For 15 hydrogen interstitials, I calculated the defect formation energy and density of states near the Fermi level with PBEsol in VASP, and the results are in the table below.

\begin{tabular}{lrrrr}
\hline
crystal & crystal structure & defect & defect formation energy (eV) & DOS within 0.4 eV of the Fermi level (states/eV per atom) \\
\hline
Zr3HfN4 & Pm-3m & H interstitial, cell of 33 atoms & 1.34 & 0.30 \\
MoB4 & Immm & H interstitial, cell of 41 atoms & 1.18 & 0.11 \\
WGe2 & I4/mmm & H interstitial, cell of 28 atoms & 1.02 & 0.26 \\
In2Au & antifluorite & H interstitial, cell of 25 atoms & 0.87 & 0.30 \\
AlCuTe2 & R-3m & H interstitial, cell of 29 atoms & 0.73 & 0.36 \\
NbN & WC type & H interstitial, cell of 37 atoms & 0.70 & 0.10 \\
ZrMoN2 & P-6m2 & H interstitial, cell of 33 atoms & 0.45 & 0.41 \\
TiGa3 & I4/mmm & H interstitial, cell of 37 atoms & 0.40 & 0.34 \\
Al2Ni & CdI2 type & H interstitial, cell of 28 atoms & 0.11 & 0.41 \\
LuAl2 & cubic Laves & H interstitial, cell of 25 atoms & -0.02 & 0.46 \\
Ir3SnO8 & P2/m & H interstitial, cell of 25 atoms & -0.07 & 0.36 \\
SrPd2 & cubic Laves & H interstitial, cell of 25 atoms & -0.16 & 0.45 \\
Ni8Ge & I4/mmm & H interstitial, cell of 28 atoms & -0.26 & 1.39 \\
Zr & hcp & H interstitial, cell of 37 atoms & -0.56 & 1.09 \\
Nb2C & CdI2 type & H interstitial, −1\% biaxial strain in the (0001) plane, cell of 28 atoms & -0.82 & 0.44 \\
\hline
\end{tabular}

In terms of defect formation energy, the range runs from -0.82 eV for the H interstitial in Nb2C up to 1.34 eV for the H interstitial in Zr3HfN4. Where the defect formation energy is higher, the density of states near the Fermi level tends to be lower. Compare the H interstitial in Zr3HfN4 with the H interstitial in NbN. The defect formation energy of the H interstitial in Zr3HfN4 is higher (1.34 eV against 0.70 eV), and still its density of states near the Fermi level of 0.30 states/eV per atom is higher than that of the H interstitial in NbN, which is 0.10 states/eV per atom. Averaged over the 3 crystals that contain nitrogen, the defect formation energy comes to 0.83 eV. For the rest it is 0.20 eV. These are neutral defects. The energies assume the atoms are exchanged with the pure elements.